For 14 crystals of three elements, the table gives the minimum optical phonon frequency, transverse speed of sound and formation energy as calculated with SevenNet-0 in SevenNet 0.13.0.

| crystal | structure | min. optical phonon at Γ (cm⁻¹) | transverse speed of sound (km/s) | formation energy (eV/atom) |
|---|---|---|---|---|
| Hg3Se2S | I-4m2 | 12.7 | 1.158 | −0.179 |
| TiNi2Sb | P6_3/mmc | 40.0 | 1.451 | −0.448 |
| AlInS3 | R-3 | 44.2 | 2.045 | −0.757 |
| Al3Ga2As5 | R3m | 46.8 | 2.724 | −0.439 |
| ZrSiO4 | F-43m | 51.1 | 3.022 | −3.004 |
| Mg6InSn | P4/mmm | 53.2 | 1.423 | −0.094 |
| Mo2SiC | Pmn2_1 | 64.6 | 2.511 | −0.202 |
| AlCuIr | P3m1 | 73.8 | 2.025 | −0.294 |
| Si2P2S | Cmc2_1 | 85.9 | 3.064 | −0.313 |
| CrMoSi2 | P2_1 | 99.5 | 2.193 | −0.477 |
| ZrHf3O8 | P1 | 112.0 | 3.134 | −3.540 |
| Al2RuMo5 | P-4m2 | 114.4 | 2.966 | −0.291 |
| MnFe2Ni | P3m1 | 116.5 | 3.620 | −0.045 |
| FeCo2Ni | P4mm | 120.0 | 2.766 | 0.012 |

For minimum optical phonon frequency, the values run between 12.7 cm⁻¹ for Hg3Se2S and 120.0 cm⁻¹ for FeCo2Ni. The table shows a tendency for minimum optical phonon frequency and transverse speed of sound to rise together. One departure is seen for CrMoSi2, whose minimum optical phonon frequency of 99.5 cm⁻¹ is higher than the 51.1 cm⁻¹ of ZrSiO4, while its transverse speed of sound of 2.193 km/s is lower than the 3.022 km/s of ZrSiO4. The 3 crystals that contain sulfur have a mean minimum optical phonon frequency of 47.6 cm⁻¹, the others one of 81.1 cm⁻¹.